## Calculated volume per atom, minimum optical phonon frequency, band gap and maximum zone-centre phonon frequency without LO shift for crystals that contain magnesium

The table lists the volume per atom, minimum optical phonon frequency, band gap and maximum zone-centre phonon frequency without LO shift of 16 crystals that contain magnesium, calculated with r2SCAN+D4 in the unnamed code.

```
crystal                    volume per atom (Å³)  min. optical phonon at Γ (cm⁻¹)  band gap (eV)  max. phonon at Γ, no LO shift (cm⁻¹)
MgSe (P6_3mc)                              26.0                               20          3.382                                   341
MgSe (R3m)                                 26.0                               37          3.385                                   335
MgZnCd2S4 (Pm)                             22.9                               42          2.253                                   344
Mg3Zn2CdSe6 (P31m)                         25.2                               50          2.172                                   297
Mg2InAgS4 (I-42m)                          23.3                               58          2.252                                   351
Mg3Zn2CdSe3S3 (P31m)                       23.4                               65          2.414                                   347
MgAlGaSe4 (I-4)                            25.2                               84          2.968                                   370
MgGaInO4 (Imma)                            11.5                               98          2.977                                   653
MgBe2As2 (P-3m1)                           15.7                              105          0.848                                   492
SrMg2O3 (Immm)                             12.1                              115          4.129                                   570
RbMgF3 (cubic perovskite)                  13.3                              156          8.365                                   411
MgO (wurtzite)                             11.7                              199          4.249                                   542
Mg2SiO4 (spinel)                            9.3                              209          6.044                                   838
MgSiO3 (Cmcm)                               8.1                              212          6.123                                   835
MgAl2O4 (Imma)                              9.2                              241          5.718                                   780
MgBe2N2 (P-3m1)                             7.5                              334          4.821                                   818
```

The table shows a tendency for the band gap to increase with the minimum optical phonon frequency. MgBe2As2 breaks the pattern relative to MgSe (P6_3mc). Its minimum optical phonon frequency is higher (105 cm⁻¹ against 20 cm⁻¹), and still its band gap is smaller (0.848 eV against 3.382 eV).

A further counterexample comes from Mg3Zn2CdSe3S3 and MgSe (R3m). The minimum optical phonon frequency of Mg3Zn2CdSe3S3 (65 cm⁻¹) exceeds that of MgSe (R3m) (37 cm⁻¹), yet Mg3Zn2CdSe3S3 has a band gap of 2.414 eV, which is smaller than the 3.385 eV of MgSe (R3m). RbMgF3 has the largest band gap in the table, 8.365 eV, and MgBe2As2 the smallest, 0.848 eV.